# Table of outward shift of the neighbours, maximum shift of a host atom and defect formation energy for point defects in crystals that contain lithium

For each of 13 point defects in crystals that contain lithium, the table records the outward shift of the neighbours, maximum shift of a host atom and defect formation energy as calculated with PET-MAD-S 1.6 in UPET.

```
crystal    crystal structure                                                                       defect  mean outward shift of neighbours (Å)  max. shift of a host atom (Å)  defect formation energy (eV)
LiGaAg2              Heusler                                                 Ga vacancy, cell of 31 atoms                                 −0.06                            0.1                           1.3
LiZr4CuS8              F-43m                   Cu-on-S antisite (next to 1 Li and 3 Zr), cell of 28 atoms                                  0.48                            1.9                           4.4
LiAl2Pt              Heusler                                          Al-on-Pt antisite, cell of 32 atoms                                  0.08                            0.1                           3.3
LiRh                 WC type                                                 Li vacancy, cell of 35 atoms                                 −0.05                            0.1                           1.5
LiSbTe2                 R-3m  Sb-on-Te antisite, −1% biaxial strain in the (0001) plane, cell of 28 atoms                                  0.02                            0.2                           0.7
Li3Ga2                  R-3m                  Ga-on-Li antisite (next to 8 Ga and 6 Li), cell of 35 atoms                                  0.00                            0.1                           0.4
LiYS2                   R-3m                                                  S vacancy, cell of 27 atoms                                  0.17                            0.3                           4.8
LiC6                  P6/mmm         Li vacancy, −3% biaxial strain in the (0001) plane, cell of 41 atoms                                 −0.03                            0.0                          −0.5
LiMg14Sn                Amm2                            Li-on-Mg antisite (site 7 of 7), cell of 32 atoms                                 −0.01                            0.0                          −0.1
LiMg3Ag4               Im-3m                                                 Ag vacancy, cell of 31 atoms                                 −0.06                            0.1                           0.7
LiBe2            cubic Laves                                          Li-on-Be antisite, cell of 48 atoms                                  0.09                            0.1                           0.6
LiPtF6                   R-3                                          Pt-on-Li antisite, cell of 32 atoms                                 −0.01                            0.1                           3.1
Li                      R-3m                                   Li vacancy (site 2 of 2), cell of 47 atoms                                 −0.03                            0.0                           0.6
```

At one end of the range stands the S vacancy in LiYS2, with a defect formation energy of 4.8 eV. At the other stands the Li vacancy in LiC6, with −0.5 eV. As a rule, though not without exceptions, the crystals whose maximum shift of a host atom is larger also have the higher defect formation energy. The tendency does not hold for the Sb-on-Te antisite in LiSbTe2 and the Al-on-Pt antisite in LiAl2Pt. With a maximum shift of a host atom of 0.2 Å, the Sb-on-Te antisite in LiSbTe2 exceeds the Al-on-Pt antisite in LiAl2Pt (0.1 Å), while its defect formation energy of 0.7 eV is lower than the 3.3 eV of the Al-on-Pt antisite in LiAl2Pt. The defects considered carry no charge, and their energies assume atoms are exchanged with the pure elements.